# Density of states near the Fermi level and mean nearest-neighbour distance computed for single layers that contain sulfur

For 11 single layers that contain sulfur we compute the density of states near the Fermi level and mean nearest-neighbour distance with PBE, using GPAW, and collect the results in the table below.

| crystal | DOS within 0.2 eV of the Fermi level (states/eV per atom) | mean nearest-neighbour distance (Å) |
|---|---|---|
| In2GeTe2S2 | 0.25 | 2.745 |
| Mo4Te7S | 0.30 | 2.682 |
| NbSn3Se4S4 | 0.17 | 2.581 |
| Ta3Se4S2 | 0.51 | 2.534 |
| Nb2TeS3 | 0.83 | 2.523 |
| TiWTe2S2 | 0.68 | 2.521 |
| VWSe2S2 | 0.58 | 2.421 |
| TiReS4 | 0.30 | 2.393 |
| VSeS | 0.54 | 2.392 |
| MnGa2S4 | 0.28 | 2.349 |
| ZnAl2S4 | 0.16 | 2.281 |

In this table the mean nearest-neighbour distance and the density of states near the Fermi level show no clear relation.